The table holds the ionisation energy, band gap and electron affinity of 15 films that contain phosphorus. All values are my own calculations with HSE06+D3(BJ), run in VASP 6.6.1. The crystal structures were relaxed beforehand with PBEsol, not with the method used here.

```
crystal            crystal structure    film  ionisation energy (eV)  band gap (eV)  electron affinity (eV)
AlTlAsP(11-20)                  P3m1   6.2 Å                     5.6          1.048                     4.5
AlB3As2P2(010)                    Cm   8.5 Å                     5.6          1.068                     4.5
AlGaSbP(11-20)                  P3m1   6.1 Å                     5.4          1.033                     4.4
In3SbP2(100)                   I-4m2   6.5 Å                     5.0          0.655                     4.4
In3Sb2P(010)                    Imm2   6.7 Å                     5.2          0.889                     4.3
AlGa3As2P2(11-20)                R3m   9.8 Å                     5.7          1.470                     4.2
BP(10-10)                   wurtzite  11.0 Å                     5.4          1.265                     4.2
Al5Sb2P3(100)                  I-4m2   8.1 Å                     5.4          1.275                     4.1
Al2PN(11-20)                     R3m   5.2 Å                     5.7          1.652                     4.1
Al5As4P(100)                    Imm2   8.0 Å                     5.9          1.883                     4.0
GaInSbP(11-20)                   R3m   8.5 Å                     5.2          1.579                     3.7
GaInAsP(11-20)                  P3m1   8.1 Å                     5.6          2.115                     3.5
AlGaPN(11-20)                   P3m1   3.5 Å                     6.3          3.551                     2.8
Na3AlP2(001)                    Ibam   9.0 Å                     4.4          1.717                     2.7
AgP2(100)                     P2_1/c  11.3 Å                     4.4          1.761                     2.6
```

On the whole, the band gap is smaller where the electron affinity is larger. Compare AlB3As2P2(010) with In3Sb2P(010): the first has the larger electron affinity (4.5 eV against 4.3 eV) and still the larger band gap (1.068 eV against 0.889 eV). Another case that does not fit is AlTlAsP(11-20) compared with In3SbP2(100). The electron affinity of AlTlAsP(11-20) is larger (4.5 eV for AlTlAsP(11-20), 4.4 eV for In3SbP2(100)), while its band gap is larger (1.048 eV for AlTlAsP(11-20), 0.655 eV for In3SbP2(100)).